Elastic constant C11, bulk modulus, Young's modulus and maximum zone-centre phonon frequency without LO shift of crystals of space group P3m1

For 7 crystals of space group P3m1 we calculated the elastic constant C11, bulk modulus, Young's modulus and maximum zone-centre phonon frequency without LO shift with PET-OMat-S, using UPET 0.3.1, and the results are collected in the table below.

```
crystal     C11 (GPa)  bulk modulus (GPa)  Young's modulus (GPa)  max. phonon at Γ, no LO shift (cm⁻¹)
Mn2TeSe         49.96                35.4                     31                                   204
Mg5HgTeSe5      62.84                42.1                     38                                   306
Pb3TeSeS        70.45                42.6                     55                                   173
In2Co2Au       144.98                99.1                    102                                   234
V8Al2C3N3      398.30               211.4                    355                                   710
Ti2Mo2CN3      473.68               284.8                    427                                   662
TiTa4NbC6      527.77               298.4                    445                                   665
```

On the whole, crystals with a higher maximum zone-centre phonon frequency without LO shift also tend to have a higher bulk modulus, although the trend is not without exceptions. Mn2TeSe and Pb3TeSeS run against this tendency. Although the maximum zone-centre phonon frequency without LO shift of Mn2TeSe is higher, 204 cm⁻¹ as against 173 cm⁻¹, its bulk modulus (35.4 GPa) is lower than that of Pb3TeSeS (42.6 GPa). Across the table, the maximum zone-centre phonon frequency without LO shift ranges from 173 cm⁻¹ for Pb3TeSeS to 710 cm⁻¹ for V8Al2C3N3.